## Computed minimum optical phonon frequency and volume per atom for crystals that contain silicon

The table gives the minimum optical phonon frequency and volume per atom of 10 crystals that contain silicon, all of which I computed at the LDA level using CP2K.

\begin{tabular}{lrrr}
\hline
crystal & structure & min. optical phonon at Γ (cm⁻¹) & volume per atom (Å³) \\
\hline
MnSi2 & I4/mmm & 281.95 & 11.2 \\
Si3N4 & I-43d & 277.01 & 9.4 \\
Si7C & I-42m & 167.40 & 16.6 \\
Si3C & R3m & 147.27 & 14.1 \\
Si3Sn & P-4m2 & 101.91 & 22.5 \\
Ti2SiGe & Pmma & 92.74 & 16.5 \\
Si2Sn & I-4m2 & 67.94 & 23.6 \\
SiGe & P-3m1 & 64.05 & 20.6 \\
SiSn & R-3m & 62.20 & 25.7 \\
SiGe7 & P3m1 & 52.50 & 21.5 \\
\hline
\end{tabular}

In general, the volume per atom is smaller where the minimum optical phonon frequency is higher, although the trend is not strict. An exception is found for Si3Sn and SiGe: the minimum optical phonon frequency of Si3Sn is higher (101.91 cm⁻¹ against 64.05 cm⁻¹), yet its volume per atom is larger (22.5 Å³ against 20.6 Å³). SiSn shows the largest volume per atom in the table, 25.7 Å³, while Si3N4 shows the smallest, 9.4 Å³.